# Calculated band gaps of crystals that contain indium

In this example, 13 crystals that contain indium are compared. Their band gaps were calculated with PBEsol, using VASP 6.6.1. A different method, PBE, had been used to relax the crystal structures before these calculations were made. No calculation is needed for the mean atomic mass, since it follows from the formula of each crystal.

| crystal | structure | band gap (eV) | mean atomic mass (u) |
|---|---|---|---|
| In6Sb2As3P | P3m1 | 0.00 | 99.0 |
| Y2Sc3InN6 | Pm | 1.01 | 42.6 |
| InCuO2 | R3m | 0.00 | 52.6 |
| AlGaIn2N4 | Cm | 0.69 | 47.8 |
| Al2GaIn2As5 | Cm | 0.30 | 72.8 |
| InCu4Au3Sn4 | P4mm | 0.00 | 119.6 |
| Al2GaInO6 | Cm | 2.08 | 33.5 |
| ScAlInN3 | Cc | 2.25 | 38.1 |
| In2Ag | I4/mmm | 0.00 | 112.5 |
| Ga2In2SeS3 | Pm | 1.56 | 68.0 |
| GaInSbAs | P3m1 | 0.00 | 95.3 |
| LiInO | P4/mmm | 0.00 | 45.9 |
| ScAlIn2N4 | Pmmm | 0.77 | 44.7 |

When the mean band gap is taken separately, 1.22 eV is obtained for the 5 crystals that contain aluminium and 0.32 eV for the others. A larger band gap mostly goes with a lower mean atomic mass in this table, but not in every case. An exception to this tendency is formed by Al2GaIn2As5 and LiInO. The band gap of Al2GaIn2As5 is larger (0.30 eV against 0.00 eV), yet its mean atomic mass (72.8 u) is higher than that of LiInO (45.9 u). A band gap from PBEsol is usually smaller than the measured band gap of the same crystal. Calculations like these are not able to show that every one of these crystals can be made. A number of them exist only on paper.